## Exercise: distance to the site's neighbours and change in volume per atom for a set of point defects in crystals that contain carbon

Using VASP with PBEsol, the distance to the site's neighbours and change in volume per atom were calculated for each of 11 point defects in crystals that contain carbon, and the table records the results.

```
crystal    crystal structure                                           defect  mean distance to neighbours (Å)  change in volume (%)
Ti4WC5                  R-3m                                            20% P                            2.491                   9.3
SiC                   Cmc2_1  25% In, +2% biaxial strain in the (11-20) plane                            2.111                   4.1
W2C                    P-31m                        S-doped, cell of 27 atoms                            2.292                   3.0
In2CS                    R3m                                           25% Hg                            2.219                   1.4
TaNb3C2N2                 Pm                                            25% B                            2.260                   1.4
Nb2InC              P6_3/mmc                        B-doped, cell of 32 atoms                            2.208                   0.5
Ta3NbC2                 P2/m                                          6.25% B                            2.211                   0.3
WMo6C7                 P-6m2                                          16.7% V                            2.135                  -1.4
CaC2                    C2/c                        N-doped, cell of 24 atoms                            1.194                  -2.1
WSiC2                   P3m1                                          16.7% B                            1.779                  -2.8
Si3C2                     Cm                                          16.7% B                            1.598                  -7.8
```

At one end of the range stood Ti4WC5 with 20% P, with a change in volume per atom of 9.3 %, the largest change in volume per atom in the table. At the other end stood Si3C2 with 16.7% B, with -7.8 %. As a rule, though not without exceptions, the crystals with the larger change in volume per atom were also those with the larger distance to the site's neighbours. One exception was SiC with 25% In. Its change in volume per atom of 4.1 % was larger than the 0.3 % of Ta3NbC2 with 6.25% B, but its distance to the site's neighbours of 2.111 Å was smaller than the 2.211 Å of Ta3NbC2 with 6.25% B.